Listed are 8 crystals that contain bismuth with their mean nearest-neighbour distance and density of states near the Fermi level, all calculated with r2SCAN as implemented in VASP.

| crystal | structure | mean nearest-neighbour distance (Å) | DOS within 0.2 eV of the Fermi level (states/eV per atom) |
|---|---|---|---|
| ScBi2S4I | P4/mmm | 2.78 | 0.10 |
| NaBiTe2 | P4/mmm | 3.11 | 0.16 |
| Pb4Bi2O | I4/mmm | 2.78 | 0.19 |
| Ag3BiTe4 | C2/m | 2.86 | 0.37 |
| Zr2AlRh4Bi | R-3m | 2.64 | 0.37 |
| In2BiN | P4/nmm | 2.48 | 0.40 |
| InCuSnBi | P3m1 | 2.78 | 0.49 |
| SnBi | I-4m2 | 3.18 | 0.50 |

Among these crystals, the highest density of states near the Fermi level belongs to SnBi and the lowest density of states near the Fermi level to ScBi2S4I. Sorting by mean nearest-neighbour distance does not bring the densities of states near the Fermi level into any clear order.